Table of densities of states near the Fermi level for crystals of space group I4/mmm that contain arsenic

Below are 7 crystals of space group I4/mmm that contain arsenic with their densities of states near the Fermi level. The values come from calculations with LDA, run in Quantum ESPRESSO 7.5. The crystal structures used here were relaxed beforehand with PBEsol. The mean atomic mass is fixed by the formula. It is not an output of the calculations.

```
crystal    mean atomic mass (u)  DOS within 0.2 eV of the Fermi level (states/eV per atom)
BaNi2As2                  80.91                                                      0.767
BaCo2As2                  81.01                                                      0.915
BaCu2As2                  82.85                                                      0.456
BaPd2As2                 100.00                                                      0.439
BaFe2As2                  79.77                                                      0.640
MoAs2                     81.93                                                      0.683
YSc2InAs4                 74.17                                                      0.202
```

The mean atomic mass does not follow the density of states near the Fermi level in any clear way. BaCo2As2 has the highest density of states near the Fermi level in the table, 0.915 states/eV per atom. YSc2InAs4 has the lowest density of states near the Fermi level, 0.202 states/eV per atom.